**Elastic constant C12, lattice parameter a and density of crystals with the half-Heusler structure**

The table lists the elastic constant C12, lattice parameter a and density of 8 crystals with the half-Heusler structure, calculated with PET-MAD-S 1.6 in UPET.

```
crystal,C12 (GPa),a (Å),density (g/cm³)
HfNF,108.1,5.137,10.4
ScAuSn,72.8,6.462,8.9
ZrRuTe,99.7,6.297,8.5
TiPdSn,91.4,6.176,7.7
InAgSn,48.4,6.776,7.3
CaTlBi,41.8,7.481,7.2
LiZnSb,28.3,6.331,5.1
KInSn,12.8,7.388,4.5
```

HfNF has the highest density of all entries, 10.4 g/cm³, while KInSn has the lowest density, 4.5 g/cm³. Crystals with a higher elastic constant C12 tend to have a higher density, although not without exception. ZrRuTe and ScAuSn do not follow this trend. ZrRuTe has the higher elastic constant C12 (99.7 GPa against 72.8 GPa), but its density is lower (8.5 g/cm³ against 8.9 g/cm³).